Values of static permittivity, electronic permittivity and maximum zone-centre phonon frequency without LO shift are given for 7 crystals of three elements. All were calculated with PBEsol in the unnamed plane-wave code.

```
crystal	structure	static relative permittivity	electronic relative permittivity	max. phonon at Γ, no LO shift (cm⁻¹)
CuBS2	I-42d	9.7	8.7	659.19
AlCuO2	P6_3/mmc	9.6	5.7	834.86
BC2N	P222_1	6.7	5.7	1240.47
ScNbO4	P2/c	26.6	5.5	806.80
NaNbO3	R-3	14.5	4.0	778.27
Li3TaO4	Pmn2_1	6.5	3.2	833.03
Li3PO4	Pmn2_1	5.6	2.6	1031.31
```

Of all entries, BC2N has the highest maximum zone-centre phonon frequency without LO shift, 1240.47 cm⁻¹, and CuBS2 the lowest maximum zone-centre phonon frequency without LO shift, 659.19 cm⁻¹. Where the static permittivity is higher, the maximum zone-centre phonon frequency without LO shift is mostly lower. An exception is ScNbO4: its static permittivity is higher than that of CuBS2 (26.6 against 9.7), but its maximum zone-centre phonon frequency without LO shift is higher (806.80 cm⁻¹ against 659.19 cm⁻¹).